Maximum instantaneous d-shell moment, quasiparticle mass enhancement and maximum lasting d-shell moment in crystals that contain silicon

Using w2dynamics 1.1.5 on the bands of Quantum ESPRESSO 7.5 and the PBEsol+DMFT method, we computed the maximum instantaneous d-shell moment, quasiparticle mass enhancement and maximum lasting d-shell moment for 12 crystals that contain silicon, and the table gathers them in one place. The atomic positions and cell shapes come from an earlier relaxation with r2SCAN, a different method from the one used for the values themselves. The DMFT results are for the paramagnetic state at 600 K. Unlike the other columns, the mean atomic mass requires no calculation of the crystal. The formula alone fixes it.

```json
[
  {"crystal": "NiPtSiGe", "structure": "Pmn2_1", "max. instantaneous moment of a d shell (μB)": 0.99, "mean atomic mass (u)": 88.6, "mass enhancement": 1.1, "max. lasting moment of a d shell (μB)": 0.04},
  {"crystal": "NiPd2RuSi4", "structure": "Pm", "max. instantaneous moment of a d shell (μB)": 1.42, "mean atomic mass (u)": 60.6, "mass enhancement": 1.1, "max. lasting moment of a d shell (μB)": 0.06},
  {"crystal": "HfMoSi", "structure": "Fmmm", "max. instantaneous moment of a d shell (μB)": 1.78, "mean atomic mass (u)": 100.8, "mass enhancement": 1.1, "max. lasting moment of a d shell (μB)": 0.12},
  {"crystal": "Ti2SiGe", "structure": "Cmmm", "max. instantaneous moment of a d shell (μB)": 1.61, "mean atomic mass (u)": 49.1, "mass enhancement": 1.1, "max. lasting moment of a d shell (μB)": 0.11},
  {"crystal": "PdSi", "structure": "Pnma", "max. instantaneous moment of a d shell (μB)": 0.78, "mean atomic mass (u)": 67.3, "mass enhancement": 1.0, "max. lasting moment of a d shell (μB)": 0.02},
  {"crystal": "ZrMoSi", "structure": "Fmmm", "max. instantaneous moment of a d shell (μB)": 1.78, "mean atomic mass (u)": 71.8, "mass enhancement": 1.1, "max. lasting moment of a d shell (μB)": 0.12},
  {"crystal": "TaNbSi", "structure": "Fmmm", "max. instantaneous moment of a d shell (μB)": 1.73, "mean atomic mass (u)": 100.6, "mass enhancement": 1.1, "max. lasting moment of a d shell (μB)": 0.06},
  {"crystal": "Ru2SiGe3", "structure": "P3m1", "max. instantaneous moment of a d shell (μB)": 1.48, "mean atomic mass (u)": 74.7, "mass enhancement": 1.1, "max. lasting moment of a d shell (μB)": 0.12},
  {"crystal": "Mn2SiGe", "structure": "P2_1", "max. instantaneous moment of a d shell (μB)": 2.23, "mean atomic mass (u)": 52.6, "mass enhancement": 2.5, "max. lasting moment of a d shell (μB)": 1.17},
  {"crystal": "V2Co4Si3Ge", "structure": "Amm2", "max. instantaneous moment of a d shell (μB)": 2.35, "mean atomic mass (u)": 49.5, "mass enhancement": 2.2, "max. lasting moment of a d shell (μB)": 1.38},
  {"crystal": "NiSi", "structure": "rock salt", "max. instantaneous moment of a d shell (μB)": 0.97, "mean atomic mass (u)": 43.4, "mass enhancement": 1.1, "max. lasting moment of a d shell (μB)": 0.02},
  {"crystal": "Ru4SiGe", "structure": "P4/mmm", "max. instantaneous moment of a d shell (μB)": 1.53, "mean atomic mass (u)": 84.2, "mass enhancement": 1.3, "max. lasting moment of a d shell (μB)": 0.23}
]
```

As a rule of thumb, the maximum lasting d-shell moment follows the maximum instantaneous d-shell moment here. A crystal whose maximum instantaneous d-shell moment is larger mostly has a maximum lasting d-shell moment that is larger. One exception is TaNbSi. Its maximum instantaneous d-shell moment of 1.73 μB is larger than the 1.48 μB of Ru2SiGe3, but its maximum lasting d-shell moment, at 0.06 μB, is smaller than that of Ru2SiGe3, at 0.12 μB. Of the crystals in the table, 6 contain germanium. Their mean maximum lasting d-shell moment is 0.51 μB, against 0.07 μB for the others.

A calculation of this sort does not reveal whether all of these crystals can be synthesised. Several may exist only on paper.